Crystals that contain boron compared by elastic constant C12, elastic constant C11 and maximum zone-centre phonon frequency without LO shift

The table below lists 6 crystals that contain boron with their elastic constant C12, elastic constant C11 and maximum zone-centre phonon frequency without LO shift, all calculated with PET-MAD-S 1.6+D3(BJ) in UPET.

| crystal | structure | C12 (GPa) | C11 (GPa) | max. phonon at Γ, no LO shift (cm⁻¹) |
|---|---|---|---|---|
| B4PN3 | R-3m | 49 | 442 | 1251 |
| B6Sb | R-3m | 123 | 412 | 1008 |
| GaBAsN | P-6m2 | 148 | 401 | 917 |
| B7Sb4P3 | R3m | 67 | 279 | 790 |
| GaBP2 | R3m | 52 | 217 | 725 |
| In6BAs7 | R3m | 47 | 88 | 622 |

For the maximum zone-centre phonon frequency without LO shift, the range runs from 622 cm⁻¹ for In6BAs7 up to 1251 cm⁻¹ for B4PN3. Every crystal holds the same place in the table whether we sort by elastic constant C11 or by maximum zone-centre phonon frequency without LO shift.